The table below lists the Poisson's ratio, Young's modulus and volume per atom of 11 crystals that contain germanium, all calculated with LDA in SIESTA.

| crystal | structure | Poisson's ratio | Young's modulus (GPa) | volume per atom (Å³) |
|---|---|---|---|---|
| CdCuAgGeTe4 | I-4 | 0.361 | 45.8 | 29.284 |
| Ge3Pb | P-4m2 | 0.276 | 73.9 | 26.776 |
| Mg2SiGeAs4 | I-4 | 0.309 | 69.9 | 23.823 |
| GeSe | NiAs type | 0.283 | 84.0 | 22.093 |
| CdGeSe | P3m1 | 0.311 | 68.4 | 21.790 |
| Si6GeSn | R3m | 0.236 | 132.0 | 21.680 |
| GeSeS | P2_1/m | 0.276 | 65.2 | 20.075 |
| Ge3SeS2 | P-3m1 | 0.208 | 129.5 | 19.954 |
| ZnGeSe | P3m1 | 0.279 | 92.0 | 19.080 |
| CoSiGe | P4/nmm | 0.354 | 143.2 | 13.299 |
| Sr2SiGeO6 | Fm-3m | 0.203 | 365.2 | 10.208 |

The volume per atom and the Young's modulus mostly move in opposite directions here, with a few crystals out of step. Take Ge3Pb (volume per atom 26.776 Å³, Young's modulus 73.9 GPa) and GeSeS (volume per atom 20.075 Å³, Young's modulus 65.2 GPa). The first has the larger volume per atom, but its Young's modulus is higher, which goes against the trend. Averaged over the 4 crystals that contain silicon, the Young's modulus is 177.6 GPa, compared with 79.8 GPa for the remaining ones.

Whether all of these crystals can be made is not something these calculations reveal. Some of them exist only on paper.